Here we compare 11 crystals of space group I-4m2 that contain oxygen. We calculate their band gap and formation energy with LDA, using Quantum ESPRESSO.

```
crystal     band gap (eV)  formation energy (eV/atom)
ZrHfO4              4.076                      −3.844
VO                  0.000                      −1.916
LiLaNb2O7           1.579                      −3.165
FeO                 0.000                      −1.089
Li2InFeO4           0.000                      −1.867
TaNbB2O8            3.097                      −3.064
HfTiSiGeO8          2.934                      −3.079
HfNbSiGeO8          0.000                      −2.921
MoGeO4              0.000                      −1.948
HfSiGeSnO8          2.441                      −2.729
HfGeO4              3.211                      −2.857
```

Of all entries, FeO shows the highest formation energy (−1.089 eV/atom), while ZrHfO4 shows the lowest formation energy (−3.844 eV/atom). Crystals with a higher formation energy mostly have a smaller band gap. The tendency fails for HfGeO4 against LiLaNb2O7: the formation energy of HfGeO4 is higher (−2.857 eV/atom versus −3.165 eV/atom), and still its band gap is larger (3.211 eV versus 1.579 eV).

LDA usually gives band gaps that are smaller than the measured values. These calculations do not show which of the crystals can actually be made, and some are known only on paper.